### Calculated band gap, surface energy and work function across films with (110) faces

Listed below are 18 films with (110) faces, each with its band gap, surface energy and work function as calculated with r2SCAN in GPAW 26.7.0.

| crystal | crystal structure | film | band gap (eV) | surface energy (J/m²) | work function (eV) |
|---|---|---|---|---|---|
| Mo(110) | bcc | 11.1 Å | 0.00 | 3.045 | 4.50 |
| NiRu(110) | P4/mmm | 10.9 Å | 0.00 | 2.770 | 4.90 |
| NbAlRu2(110) | Heusler | 4.3 Å | 0.00 | 2.599 | 4.59 |
| TaFeSb(110) | half-Heusler | 6.2 Å | 0.00 | 2.235 | 4.18 |
| W6C5(110) | C2/m | 13.1 Å | 0.00 | 2.160 | 4.23 |
| TiNbCu2(110) | P4mm | 8.8 Å | 0.00 | 2.083 | 4.37 |
| NiPtRu2(110) | Pmmm | 4.3 Å | 0.00 | 2.004 | 5.29 |
| Zr2Cu(110) | I4/mmm | 11.3 Å | 0.00 | 1.837 | 3.84 |
| ZnNi(110) | P4/mmm | 3.8 Å | 0.00 | 1.777 | 4.48 |
| Al2CuIr(110) | Cmme | 6.4 Å | 0.00 | 1.762 | 4.83 |
| AlCuRu(110) | half-Heusler | 7.9 Å | 0.00 | 1.595 | 4.42 |
| TaAsP(110) | C2/m | 12.3 Å | 0.00 | 1.487 | 5.17 |
| Nb2VCN2(110) | I4/mmm | 8.6 Å | 0.00 | 1.410 | 3.27 |
| Cu2AgPt(110) | Pmm2 | 8.8 Å | 0.00 | 1.274 | 4.86 |
| MgGaNi2(110) | Heusler | 4.1 Å | 0.00 | 1.154 | 3.86 |
| RhSb3(110) | Im-3 | 16.3 Å | 0.00 | 1.018 | 4.62 |
| PbSe(110) | rock salt | 6.6 Å | 0.00 | 0.599 | 4.41 |
| KHg2(110) | Imma | 4.3 Å | 0.00 | 0.318 | 2.67 |

Within this set, knowing the work function gives no clear indication of the surface energy. TiNbCu2(110) and PbSe(110) have nearly the same work function (4.37 eV and 4.41 eV) but clearly different surface energies (2.083 J/m² and 0.599 J/m²).